### Results for crystals of four elements: volume per atom, extinction coefficient at 589 nm and band gap

This table collects our PBEsol results for the volume per atom, extinction coefficient at 589 nm and band gap of 14 crystals of four elements. We run all calculations in GPAW.

```
crystal,structure,volume per atom (Å³),extinction coefficient at 589 nm,band gap (eV)
GaInSbAs,Pmm2,28.40,1.5,0.0
AlGa2Ag3S6,P31c,18.29,0.6,1.0
In4Cu4Se5S3,Imm2,22.83,1.0,0.0
Ba2TaBiO6,C2/m,15.62,0.0,2.3
Ba2PdPbO4,I4/mmm,17.22,1.8,0.0
Y2TaNbO8,P2,11.99,0.0,3.5
GaBSbAs,Pmm2,20.33,0.9,0.0
Lu2YAlN,P4/mmm,19.84,3.5,0.0
K2TaNbO6,R3m,12.73,0.0,2.1
Ti2FeNiO6,R3,10.03,0.6,0.0
LuY2AlN,P4/mmm,20.44,3.6,0.0
Lu5YAl2N2,I4/mmm,19.52,3.5,0.0
BaSrAs2O6,Cm,14.42,0.7,0.9
Li8AlGa3Rh4,P-43m,13.17,3.7,0.0
```

Sorting the rows by extinction coefficient at 589 nm shows that the band gap mostly drops along the way, so a higher extinction coefficient at 589 nm tends to mean a smaller band gap. The tendency does not hold for BaSrAs2O6 and Ti2FeNiO6. Although BaSrAs2O6 has the higher extinction coefficient at 589 nm of the two, 0.7 against 0.6, its band gap of 0.9 eV is larger than the 0.0 eV of Ti2FeNiO6.

These calculations leave open whether every crystal here can be made. Some of them exist only on paper.